## Table of crystals that contain mercury with Young's modulus, elastic constant C12 and Poisson's ratio

For 11 crystals that contain mercury I ran PBEsol calculations in the unnamed plane-wave code. The table gives the resulting Young's modulus, elastic constant C12 and Poisson's ratio.

| crystal | structure | Young's modulus (GPa) | C12 (GPa) | Poisson's ratio |
|---|---|---|---|---|
| HgPbSeS | P4/mmm | 62 | 53.4 | 0.3320 |
| Zn2CdHgS4 | P3m1 | 62 | 51.1 | 0.3461 |
| Ac2ZnHg | Heusler | 58 | 39.0 | 0.3056 |
| Zn2HgTe2Se | P3m1 | 53 | 36.7 | 0.3251 |
| ZnHgSe2 | P6_3mc | 52 | 44.3 | 0.3466 |
| MgCd2HgS4 | I-42m | 47 | 53.3 | 0.3692 |
| Cd5HgSe3S3 | P3m1 | 44 | 44.8 | 0.3687 |
| AlAgHg2Se4 | I-42m | 44 | 50.0 | 0.3687 |
| Hg5Se2S3 | I-4m2 | 41 | 35.9 | 0.3781 |
| Hg2SeS | P3m1 | 41 | 48.3 | 0.3765 |
| MgCdHgSe3 | P3m1 | 40 | 41.2 | 0.3656 |

- The Young's modulus and the Poisson's ratio tend to move in opposite directions here.
- MgCd2HgS4 and MgCdHgSe3 go against this. MgCd2HgS4 has the higher Young's modulus (47 GPa against 40 GPa), yet its Poisson's ratio is higher: 0.3692 against 0.3656.
- Hg5Se2S3 has the highest Poisson's ratio in the table, 0.3781. Ac2ZnHg has the lowest, 0.3056.